For 9 point defects in crystals that contain oxygen, maximum atomic spin moment and maximum gap near the Fermi level were computed at the PBEsol level using GPAW 26.7.0 with local orbitals and are summarized in the table.

```
crystal	crystal structure	defect	max. spin moment of an atom (μB)	max. gap near the Fermi level (eV)
Si2N2O	Cmc2_1	25% P	0.3	3.2
BiFeO3	R3c	Fe-on-Bi antisite, cell of 30 atoms	3.8	0.5
Fe2S3O12	R-3	Co-doped, cell of 34 atoms	4.0	0.4
SrBi2O6	P-31m	N-doped, cell of 27 atoms	0.3	1.0
Si2SnO6	C2	Sn vacancy, cell of 35 atoms	0.5	2.3
Zn2GeSnO6	R3	Zn-on-Ge antisite, cell of 40 atoms	0.1	1.4
FeBO3	R-3c	O vacancy, cell of 39 atoms	3.7	0.5
SiGeO4	C222_1	Sb-doped, cell of 24 atoms	0.2	2.3
Si3GeO8	P2/m	6.25% P	0.3	1.3
```

The data show a general trend of maximum gap near the Fermi level falling with increasing maximum atomic spin moment. Compared with the Zn-on-Ge antisite in Zn2GeSnO6, Si2N2O with 25% P has a larger maximum atomic spin moment (0.3 μB against 0.1 μB), while its maximum gap near the Fermi level is larger (3.2 eV against 1.4 eV). Si2N2O with 25% P has the largest maximum gap near the Fermi level in the table (3.2 eV), and Co-doped Fe2S3O12 has the smallest maximum gap near the Fermi level (0.4 eV).